The values of formation energy, volume per atom and density in this table are calculated, not measured. They come from PET-OMAD-S runs in UPET 0.3.1 for 12 crystals that contain aluminium. The mean atomic mass is given for reference. It follows from the formula alone.

```json
[
  {"crystal": "AlPb", "structure": "R-3m", "formation energy (eV/atom)": 0.28, "volume per atom (Å³)": 24.6, "mean atomic mass (u)": 117.1, "density (g/cm³)": 7.91},
  {"crystal": "TaAl", "structure": "R-3m", "formation energy (eV/atom)": -0.09, "volume per atom (Å³)": 16.8, "mean atomic mass (u)": 104.0, "density (g/cm³)": 10.28},
  {"crystal": "AlCuAg2", "structure": "P4/mmm", "formation energy (eV/atom)": -0.07, "volume per atom (Å³)": 14.8, "mean atomic mass (u)": 76.6, "density (g/cm³)": 8.57},
  {"crystal": "Al2In3As4P", "structure": "Cm", "formation energy (eV/atom)": -0.29, "volume per atom (Å³)": 25.4, "mean atomic mass (u)": 72.9, "density (g/cm³)": 4.78},
  {"crystal": "AlGa2InAs4", "structure": "Pm", "formation energy (eV/atom)": -0.29, "volume per atom (Å³)": 24.1, "mean atomic mass (u)": 72.6, "density (g/cm³)": 5.00},
  {"crystal": "Al3Au", "structure": "Fm-3m", "formation energy (eV/atom)": -0.03, "volume per atom (Å³)": 16.7, "mean atomic mass (u)": 69.5, "density (g/cm³)": 6.90},
  {"crystal": "BaAl2Ga2", "structure": "Cmm2", "formation energy (eV/atom)": -0.35, "volume per atom (Å³)": 22.2, "mean atomic mass (u)": 66.1, "density (g/cm³)": 4.94},
  {"crystal": "NbAlWN3", "structure": "P-62m", "formation energy (eV/atom)": -0.88, "volume per atom (Å³)": 10.6, "mean atomic mass (u)": 57.6, "density (g/cm³)": 9.01},
  {"crystal": "AlCu", "structure": "P4/nmm", "formation energy (eV/atom)": -0.15, "volume per atom (Å³)": 13.3, "mean atomic mass (u)": 45.3, "density (g/cm³)": 5.64},
  {"crystal": "Sc3AlN4", "structure": "P-6m2", "formation energy (eV/atom)": -1.74, "volume per atom (Å³)": 12.4, "mean atomic mass (u)": 27.2, "density (g/cm³)": 3.65},
  {"crystal": "YAl5N6", "structure": "P2/m", "formation energy (eV/atom)": -1.31, "volume per atom (Å³)": 9.4, "mean atomic mass (u)": 25.7, "density (g/cm³)": 4.55},
  {"crystal": "Al5GaN6", "structure": "P3m1", "formation energy (eV/atom)": -1.34, "volume per atom (Å³)": 10.6, "mean atomic mass (u)": 24.1, "density (g/cm³)": 3.76}
]
```

Where the mean atomic mass is higher, the volume per atom is mostly larger too. AlCuAg2 and BaAl2Ga2 do not fit the tendency. The mean atomic mass is 76.6 u for AlCuAg2 and 66.1 u for BaAl2Ga2. The volume per atom is 14.8 Å³ for AlCuAg2 and 22.2 Å³ for BaAl2Ga2, so the volume per atom of AlCuAg2 is smaller. The 4 crystals that contain nitrogen have a mean volume per atom of 10.8 Å³. The others have a mean of 19.7 Å³.